We start with a table of 10 point defects in crystals that contain carbon. Its columns show the maximum shift of a host atom, defect formation energy and outward shift of the neighbours, each calculated with VASP 6.6.1 at the PBEsol level.

| crystal | crystal structure | defect | max. shift of a host atom (Å) | defect formation energy (eV) | mean outward shift of neighbours (Å) |
|---|---|---|---|---|---|
| SiC2 | P3m1 | Si-on-C antisite (site 3 of 4), −1.2% biaxial strain in the (0001) plane, cell of 24 atoms | 0.353 | 6.27 | 0.35 |
| BC2N | Pmm2 | N-on-B antisite, cell of 32 atoms | 0.176 | 5.99 | 0.09 |
| TiSiC2 | P6_3mc | Ti vacancy, cell of 31 atoms | 1.409 | 4.09 | 0.54 |
| Ga2CS | R3m | Ga vacancy (4-fold site), cell of 27 atoms | 0.344 | 3.11 | 0.34 |
| Ti2Si3C5 | R3m | C vacancy (site 4 of 5), cell of 39 atoms | 0.076 | 1.44 | -0.04 |
| Nb3CN2 | Immm | C-on-N antisite, cell of 30 atoms | 0.065 | 1.08 | -0.05 |
| Si2GeC | Cmm2 | Ge vacancy (site 2 of 2), cell of 31 atoms | 1.522 | 0.87 | -0.49 |
| Ta2NbC3 | I4/mmm | C vacancy (next to 1 Nb and 5 Ta), cell of 29 atoms | 0.086 | 0.60 | 0.07 |
| WSiC2 | P3m1 | C vacancy (next to 4 W), cell of 31 atoms | 0.302 | 0.03 | -0.28 |
| ZrHfCN | R-3m | Hf-on-Zr antisite, cell of 32 atoms | 0.028 | -0.14 | -0.02 |

The highest defect formation energy in this table is that of the Si-on-C antisite in SiC2, 6.27 eV, while the lowest is that of the Hf-on-Zr antisite in ZrHfCN, -0.14 eV. Broadly speaking, where the outward shift of the neighbours is larger, the defect formation energy is higher as well. Compared with the Ge vacancy in Si2GeC, the Hf-on-Zr antisite in ZrHfCN has the larger outward shift of the neighbours (-0.02 Å against -0.49 Å), yet its defect formation energy of -0.14 eV is lower than the 0.87 eV of the Ge vacancy in Si2GeC. The C vacancy in Ta2NbC3 and the C vacancy in Ti2Si3C5 form another exception: the C vacancy in Ta2NbC3 has the larger outward shift of the neighbours (0.07 Å against -0.04 Å), yet its defect formation energy of 0.60 eV is lower than that of the C vacancy in Ti2Si3C5, which is 1.44 eV.